We report the effective electron mass, mean nearest-neighbour distance and minimum direct gap of 14 crystals that contain lead. The values were obtained from PBE calculations in VASP.

```
crystal             electron mass (mₑ)  mean nearest-neighbour distance (Å)  minimum direct gap (eV)
Pb3Te2S (I4/mmm)                  0.17                                 3.09                      0.4
Pb2Br2O (Cmmm)                    0.19                                 2.77                      1.6
ZnPb4Se4S (I4mm)                  0.23                                 2.76                      0.8
ZnHgPb6S8 (P2/m)                  0.24                                 2.65                      1.0
Cs2SnPbICl5 (Pmmm)                0.26                                 3.07                      1.2
Cs2Pb2I3Cl3 (Pmm2)                0.27                                 3.13                      1.9
Cd3PbS4 (R3m)                     0.28                                 2.60                      1.4
Cs2ZnPbBr6 (I4/m)                 0.29                                 2.93                      2.4
Zr2SnPbO6 (Pmm2)                  0.36                                 2.13                      1.9
CaSn2PbO6 (I-42m)                 0.39                                 2.18                      1.8
NaLaHfPbO6 (F-43m)                0.40                                 2.23                      2.5
Ba2SnPbO6 (C2/m)                  0.67                                 2.24                      0.4
TiSnPb2O6 (R3m)                   0.99                                 2.09                      2.6
Zn3Pb5SeS7 (P3m1)                 1.03                                 2.59                      1.2
```

There is a tendency for the effective electron mass to be smaller where the mean nearest-neighbour distance is larger. A departure from this pattern appears for Cs2Pb2I3Cl3 and Pb2Br2O. The mean nearest-neighbour distance is larger for Cs2Pb2I3Cl3 (3.13 Å) than for Pb2Br2O (2.77 Å), yet the effective electron mass is larger for Cs2Pb2I3Cl3 (0.27 mₑ) than for Pb2Br2O (0.19 mₑ). Of all crystals listed, Cs2Pb2I3Cl3 has the largest mean nearest-neighbour distance (3.13 Å), while TiSnPb2O6 has the smallest mean nearest-neighbour distance (2.09 Å).